Volume per atom and density of crystals that contain sulfur from calculation

The table lists 8 crystals that contain sulfur with their volume per atom and density, calculated with PBEsol in VASP 6.6.1. The mean atomic mass is not a result of the calculations. It follows from the formula.

```
crystal	volume per atom (Å³)	density (g/cm³)	mean atomic mass (u)
PbSnS2 (P4/nmm)	24.65	6.569	97.51
CdHg2SnS4 (Pmmm)	20.89	7.556	95.07
PdS (P4_2/m)	16.86	6.822	69.24
ZrHfV2S8 (P1)	17.44	4.985	52.34
HfTi2SiS8 (Pmmm)	19.34	3.999	46.57
MnS (R-3m)	15.95	4.528	43.50
Zn2NiCuS8 (P-1)	15.89	4.436	42.46
Na2Li2SO (R-3m)	15.98	1.869	17.99
```

Comparing any two crystals, the one with the larger volume per atom usually has the higher mean atomic mass too. The tendency does not hold for HfTi2SiS8 and PdS. Although HfTi2SiS8 has the larger volume per atom, 19.34 Å³ compared with 16.86 Å³, its mean atomic mass of 46.57 u is lower than the 69.24 u of PdS. PbSnS2 has the largest volume per atom in the table, 24.65 Å³, and Zn2NiCuS8 the smallest, 15.89 Å³.